The table below lists the substitution energy and density of states near the Fermi level of 10 point defects in crystals that contain magnesium, all calculated with PBEsol in VASP.

```
crystal	crystal structure	defect	substitution energy (eV)	DOS within 0.4 eV of the Fermi level (states/eV per atom)
MgSnAs2	R3m	Cu-doped, cell of 28 atoms	1.3	0.2
MgHfB4	Pmmm	Li-doped, cell of 24 atoms	0.3	0.2
MgAg3	I4/mmm	Cu-doped, cell of 32 atoms	1.1	0.3
Mg2VO4	spinel	P-doped, cell of 28 atoms	5.8	0.3
MgAu2Sn2Pb	R3m	In-doped, cell of 24 atoms	-0.3	0.4
MgPd5P	P4/mmm	Li-doped, cell of 28 atoms	1.3	0.4
MgCuSi	P-62m	Ge-doped, cell of 27 atoms	0.0	0.4
CaMg3	Fm-3m	Cd-doped, cell of 32 atoms	-0.3	0.5
MgW	Cmmm	Cd-doped, −1% biaxial strain in the (010) plane, cell of 36 atoms	0.0	0.6
MgCo2	P6_3/mmc	Pt-doped, cell of 36 atoms	-1.1	1.1
```

There is a tendency, rather than a strict rule, for a higher density of states near the Fermi level to accompany a lower substitution energy. One case running against this is Li-doped MgPd5P, whose density of states near the Fermi level (0.4 states/eV per atom) exceeds that of Li-doped MgHfB4 (0.2 states/eV per atom) while its substitution energy (1.3 eV) is higher than that of Li-doped MgHfB4 (0.3 eV).

For the defects, which are neutral, the energies are quoted relative to exchanging atoms with the pure elements.